Computed band gap on the k-point mesh and maximum atomic spin moment of crystals of space group C2

Calculations with PBE+U in VASP supplied the band gap on the k-point mesh and maximum atomic spin moment shown for the 11 crystals of space group C2 in this table. A gap below 0.1 eV counts as zero. Unlike the other columns, the mean atomic mass comes from the formula alone and not from the calculations.

| crystal | gap on the k-point mesh (eV) | mean atomic mass (u) | max. spin moment of an atom (μB) |
|---|---|---|---|
| LaFe3B4O12 | 2.41 | 27 | 4.36 |
| V2Ni2O3F9 | 1.01 | 27 | 1.85 |
| V4Co2O9F3 | 1.12 | 29 | 2.68 |
| MgMn7Cr4O16 | 1.38 | 31 | 4.58 |
| MgMn9Zn2O16 | 1.33 | 32 | 4.56 |
| Sr3Ti4Cr2O15 | 0.81 | 33 | 2.17 |
| SrFeNiF7 | 3.45 | 34 | 4.41 |
| Sr2Ca2Mn9O17 | 0.00 | 34 | 4.44 |
| Mn9Zn2CdO16 | 1.28 | 35 | 4.55 |
| Cs2VMo3O12 | 1.49 | 44 | 0.98 |
| Ba6Y2Co4O15 | 1.57 | 55 | 2.97 |

Plotted against each other, the maximum atomic spin moment and the band gap on the k-point mesh of these crystals scatter without a clear trend. A near match in maximum atomic spin moment (4.41 μB for SrFeNiF7, 4.44 μB for Sr2Ca2Mn9O17) does not carry over to the band gap on the k-point mesh, which is 3.45 eV for SrFeNiF7 and 0.00 eV for Sr2Ca2Mn9O17.